Calculated bulk modulus, mean nearest-neighbour distance and Poisson's ratio of crystals that contain nitrogen

Here we collect calculated bulk modulus, mean nearest-neighbour distance and Poisson's ratio for 7 crystals that contain nitrogen. The calculations used optPBE-vdW and were run in VASP 6.6.1.

| crystal | structure | bulk modulus (GPa) | mean nearest-neighbour distance (Å) | Poisson's ratio |
|---|---|---|---|---|
| ZnAlSeN | R3m | 98.92 | 2.12 | 0.2907 |
| Zn2GaPN4 | I-4 | 174.52 | 1.81 | 0.2582 |
| Mg2TaN3 | C2/m | 187.62 | 2.15 | 0.2057 |
| SiBPN4 | R3 | 204.54 | 1.50 | 0.3142 |
| TiN | rock salt | 273.35 | 2.13 | 0.2272 |
| TiVN2 | P4/mmm | 288.88 | 2.10 | 0.2558 |
| VN | rock salt | 310.40 | 2.07 | 0.2798 |

The Poisson's ratio ranges from 0.2057 for Mg2TaN3 to 0.3142 for SiBPN4. Crystals with a higher Poisson's ratio mostly have a smaller mean nearest-neighbour distance, though this is a tendency and not a strict rule. Compare ZnAlSeN with Zn2GaPN4. Although ZnAlSeN has the higher Poisson's ratio (0.2907 versus 0.2582), its mean nearest-neighbour distance of 2.12 Å is larger than the 1.81 Å of Zn2GaPN4.